The following table reports calculated values of the maximum shift of a host atom and maximum gap near the Fermi level for 9 aluminium interstitials, obtained at the PBE level in Quantum ESPRESSO 7.5.

| crystal | crystal structure | defect | max. shift of a host atom (Å) | max. gap near the Fermi level (eV) |
|---|---|---|---|---|
| Al5BP6 | Cm | Al interstitial, cell of 37 atoms | 1.919 | 0.34 |
| Al2PN | P3m1 | Al interstitial, cell of 37 atoms | 1.123 | 0.34 |
| AlGa3In2N6 | Cm | Al interstitial, cell of 37 atoms | 1.026 | 0.46 |
| YAl2InN4 | P3m1 | Al interstitial, cell of 33 atoms | 0.235 | 0.88 |
| AlSb | zinc blende | Al interstitial, cell of 33 atoms | 0.097 | 0.88 |
| AlIn3O6 | R3 | Al interstitial, cell of 41 atoms | 0.696 | 1.18 |
| Al2O3 | R3m | Al interstitial, cell of 36 atoms | 2.122 | 1.52 |
| CsAlO2 | Fd-3m | Al interstitial, cell of 33 atoms | 1.011 | 1.67 |
| Al5GaN6 | Cm | Al interstitial, cell of 25 atoms | 1.843 | 1.74 |

Those 3 crystals in the table that contain oxygen show a mean maximum gap near the Fermi level of 1.46 eV, the rest one of 0.77 eV. No consistent connection between the maximum gap near the Fermi level and the maximum shift of a host atom emerges from these data.